# Carbon interstitials in crystals that contain silicon: maximum shift of a host atom and defect formation energy

The values in the table are not measured but calculated: maximum shift of a host atom and defect formation energy for 12 carbon interstitials in crystals that contain silicon, obtained with PBEsol in the unnamed code.

| crystal | crystal structure | defect | max. shift of a host atom (Å) | defect formation energy (eV) |
|---|---|---|---|---|
| Si4GeC3 | Amm2 | C interstitial, cell of 49 atoms | 0.9 | 1.832 |
| HfTiSi2Ge2 | F222 | C interstitial, cell of 37 atoms | 0.3 | 1.579 |
| LaPt2Si2 | I4/mmm | C interstitial, cell of 26 atoms | 0.6 | 0.557 |
| Ta5Si3 | P6_3/mcm | C interstitial, cell of 33 atoms | 0.1 | −3.049 |
| Si4GeSn2C5 | Cm | C interstitial, cell of 37 atoms | 0.7 | 3.655 |
| BaPtSi3 | I4mm | C interstitial, cell of 26 atoms | 0.4 | 1.654 |
| HfTiSi4 | F222 | C interstitial, cell of 37 atoms | 0.3 | 1.890 |
| RuSi | CsCl type | C interstitial, cell of 33 atoms | 0.3 | 3.767 |
| Si5C3 | P3m1 | C interstitial, cell of 33 atoms | 1.0 | 1.088 |
| Nb10Si6C | P-31m | C interstitial, cell of 35 atoms | 0.1 | −0.516 |
| W3MoSi8 | P2/m | C interstitial, cell of 25 atoms | 0.3 | 4.411 |
| Ti3TaSi8 | Cm | C interstitial, cell of 25 atoms | 0.3 | 2.481 |

If we sort the crystals by defect formation energy, the maximum shift of a host atom goes up and down without a clear pattern. The highest defect formation energy in the table is that of the C interstitial in W3MoSi8, at 4.411 eV. At the other end stands the C interstitial in Ta5Si3, with −3.049 eV.